This entry collects mean nearest-neighbour distance, ionisation energy, layer spacing and minimum direct gap for 6 sheets that contain bromine. The values come from r2SCAN+rVV10 calculations carried out in the unnamed code.

```
crystal         form  mean nearest-neighbour distance (Å)  ionisation energy (eV)  layer spacing (Å)  minimum direct gap (eV)
MoTe4Br     2 layers                               2.7552                    5.16               6.67                    1.155
GeSnI2Br2   3 layers                               2.9224                    5.99               6.71                    2.040
HfBrN       2 layers                               2.3260                    6.39               8.64                    2.522
LiBiBr2Cl2  2 layers                               2.6650                    7.03               4.99                    3.502
PbBr2       2 layers                               3.0415                    7.15               6.33                    3.166
AlBr3       2 layers                               2.4997                    7.31               6.22                    4.492
```

- The ionisation energy ranges from 5.16 eV for MoTe4Br to 7.31 eV for AlBr3.
- As a rule, though not always, a larger minimum direct gap comes with a higher ionisation energy.
- LiBiBr2Cl2 and PbBr2 run against this trend. The minimum direct gap of LiBiBr2Cl2 is larger (3.502 eV versus 3.166 eV), while its ionisation energy is lower (7.03 eV versus 7.15 eV).